**Comparing band gap and electron affinity across films that contain oxygen**

The table gives calculated band gap and electron affinity for 15 films that contain oxygen. The calculations were done in VASP 6.6.1 at the TPSS level. The geometries were relaxed first, using r2SCAN, and then kept fixed for these calculations.

| crystal | crystal structure | film | band gap (eV) | electron affinity (eV) |
|---|---|---|---|---|
| CuBiSeO(100) | P4/nmm | 7.8 Å | 0.55 | 3.63 |
| CsRbO2(100) | Imm2 | 10.5 Å | 1.04 | 0.89 |
| RbO(100) | Immm | 10.4 Å | 1.09 | 0.90 |
| LiInO2(110) | I4_1/amd | 4.6 Å | 1.22 | 3.71 |
| GeSnO4(010) | Cmmm | 13.3 Å | 1.25 | 6.20 |
| SnO2(110) | rutile | 6.8 Å | 1.40 | 6.38 |
| In2O3(0001) | R-3c | 9.7 Å | 1.53 | 4.73 |
| TaNO(001) | P2_1/c | 7.7 Å | 2.05 | 4.78 |
| HfSnO4(100) | P2_1/m | 11.3 Å | 2.28 | 4.61 |
| ThSO(100) | P4/nmm | 5.9 Å | 2.56 | 2.75 |
| SiGeO4(100) | Cmmm | 12.3 Å | 3.19 | 4.91 |
| GeO2(0001) | P3_221 | 9.5 Å | 3.90 | 4.36 |
| SiO2(0001) | P3_221 | 7.3 Å | 3.97 | 4.50 |
| HfO2(100) | rutile | 12.0 Å | 4.23 | 3.44 |
| BeO(001) | P4_2/mnm | 13.4 Å | 5.72 | 1.25 |

We looked for a link between the band gap and the electron affinity, but in this table there is no clear one. The 3 crystals that contain tin have a mean electron affinity of 5.73 eV, compared with 3.32 eV for the others.